The table below lists the mean nearest-neighbour distance and work function of 17 films with (111) faces. All values were calculated with r2SCAN in GPAW.

| crystal | crystal structure | film | mean nearest-neighbour distance (Å) | work function (eV) |
|---|---|---|---|---|
| CoSi2(111) | fluorite | 12.3 Å | 2.289 | 5.2 |
| V(111) | – | 8 Å, V at the surface | 2.439 | 3.7 |
| Ta2V7(111) | – | 8 Å, Ta at the surface | 2.536 | 3.2 |
| Ge(111) | Pm-3m | 4.6 Å | 2.557 | 3.7 |
| Al2Au(111) | antifluorite | 6.9 Å | 2.570 | 4.4 |
| Rh(111) | fcc | 11.1 Å | 2.675 | 5.1 |
| AlIn(111) | – | 9 Å, In at the surface | 2.825 | 3.8 |
| Al(111) | fcc | 18.7 Å | 2.825 | 4.1 |
| LuGa3(111) | Cu3Au type | 9.6 Å | 2.875 | 4.1 |
| Ag2Sn(111) | – | 8 Å, Ag at the surface | 2.915 | 4.1 |
| InAg3(111) | Cu3Au type | 4.8 Å | 2.958 | 4.3 |
| YIn3(111) | Cu3Au type | 5.3 Å | 3.033 | 3.5 |
| Zr(111) | fcc | 10.3 Å | 3.083 | 4.3 |
| ScZr2(111) | – | 8 Å, Zr at the surface | 3.160 | 4.2 |
| Sn(111) | – | 8 Å, Sn at the surface | 3.197 | 3.8 |
| Sc(111) | fcc | 8.1 Å | 3.253 | 3.7 |
| Ba(111) | fcc | 7.1 Å | 4.401 | 2.3 |

For these crystals, the work function and the mean nearest-neighbour distance appear to vary independently of each other. At the two ends of the range in work function are CoSi2(111), with 5.2 eV, and Ba(111), with 2.3 eV.